Using VASP with PBEsol, the density and mean nearest-neighbour distance were calculated for 18 crystals of space group Amm2 that contain ruthenium, and the results are collected in the table below.

| crystal | density (g/cm³) | mean nearest-neighbour distance (Å) |
|---|---|---|
| CuRuBC | 8.7 | 1.8792 |
| Al5Ru | 4.4 | 2.6453 |
| Sc3Ir2RuP3 | 8.9 | 2.5046 |
| SrRu2PbO6 | 8.2 | 2.0902 |
| Co2Ni3RuSi3 | 7.9 | 2.2478 |
| TiNbAl3RhRu4 | 8.7 | 2.5574 |
| Hf3Co2RuB3 | 12.2 | 2.3181 |
| Al2CuRu | 6.9 | 2.5434 |
| Co5RuW2 | 13.6 | 2.4914 |
| Nb2Al3CuRu4 | 8.6 | 2.5823 |
| Sr2ZrRuO6 | 5.9 | 2.1509 |
| Zr3Ru2WSi3 | 8.7 | 2.5654 |
| ZrRuSi4 | 5.8 | 2.5067 |
| TiNbAl3PtRu4 | 9.7 | 2.5537 |
| Zr2HfRuN2 | 9.5 | 2.1385 |
| Al12CuRu | 3.7 | 2.5593 |
| TaRuW | 16.5 | 2.6678 |
| Ni2PdPtRu2Si3 | 10.3 | 2.3083 |

The highest density is found for TaRuW and the lowest for Al12CuRu, with values of 16.5 g/cm³ and 3.7 g/cm³. In this table, there is no clear relation between the density and the mean nearest-neighbour distance.